I calculated the volume per atom and band gap of 10 crystals of space group P31m that contain selenium with r2SCAN in VASP, and the table below lists the results. The mean atomic mass is not a result of the calculations. It follows from the formula.

```
crystal        volume per atom (Å³)  mean atomic mass (u)  band gap (eV)
Mg3Zn5CdSe9                    24.5                 67.94           1.96
Zn6Te5Se                       27.6                 92.44           1.63
Zn6Cd6TeSe2S9                  23.7                 68.37           1.48
Zn6Cd6Te2SeS9                  24.2                 70.39           1.17
Cd6Te5Se                       34.1                115.95           1.10
Cd12TeSe2S9                    26.7                 80.13           0.94
Cd3Te2Se                       33.1                111.90           0.90
Cd5HgSe6                       29.1                103.04           0.77
Cd12Te2SeS9                    27.2                 82.15           0.63
CdHg5Se6                       29.6                132.43           0.00
```

On the whole the volume per atom goes up with the mean atomic mass, with some exceptions. Zn6Cd6TeSe2S9 and Mg3Zn5CdSe9 do not fit the trend: mean atomic mass 68.37 u against 67.94 u, yet volume per atom 23.7 Å³ against 24.5 Å³, so the volume per atom of Zn6Cd6TeSe2S9 is smaller.

I get the smallest volume per atom for Zn6Cd6TeSe2S9 (23.7 Å³) and the largest volume per atom for Cd6Te5Se (34.1 Å³). Taking only the 4 crystals that contain zinc, I get a mean volume per atom of 25.0 Å³. The others give 30.0 Å³.